Computed ionisation energy and band gap of films with (11-20) faces

The table below lists the ionisation energy and band gap of 13 films with (11-20) faces, all calculated with PBE in CP2K 2026.2. All structures used here had first been relaxed with LDA.

```
crystal	crystal structure	film	ionisation energy (eV)	band gap (eV)
GaInSbAs(11-20)	R3m	8.5 Å	4.7	0.83
MgSnSeS(11-20)	R3m	7.8 Å	4.8	1.32
CdSnTe2(11-20)	R-3m	4.3 Å	4.8	0.81
Cd5Te4S(11-20)	R3m	8.9 Å	5.0	1.57
Ga3SbP2(11-20)	P3m1	6.0 Å	5.1	0.23
ZnCdTeSe(11-20)	R3m	6.3 Å	5.3	1.67
Al2CO(11-20)	P-6m2	6.9 Å	5.3	2.70
GaAlP2(11-20)	P3m1	9.6 Å	5.7	1.70
ScZnAlO4(11-20)	R3m	8.0 Å	5.8	3.24
Zn3Cd2Se2S3(11-20)	R3m	7.9 Å	5.9	2.08
CaHfO2F2(11-20)	R3m	7.3 Å	6.0	4.81
LiNbO3(11-20)	R3c	10.1 Å	7.1	3.14
NaYF4(11-20)	–	8 Å, Y at the surface	7.3	6.21
```

In this set, the ionisation energy was highest for NaYF4(11-20), with 7.3 eV, and lowest for GaInSbAs(11-20), with 4.7 eV. Across the table, the ionisation energy was generally higher for crystals whose band gap was larger. MgSnSeS(11-20) did not follow this tendency. Its band gap was larger than that of Ga3SbP2(11-20) (1.32 eV against 0.23 eV), yet its ionisation energy was lower, at 4.8 eV against 5.1 eV.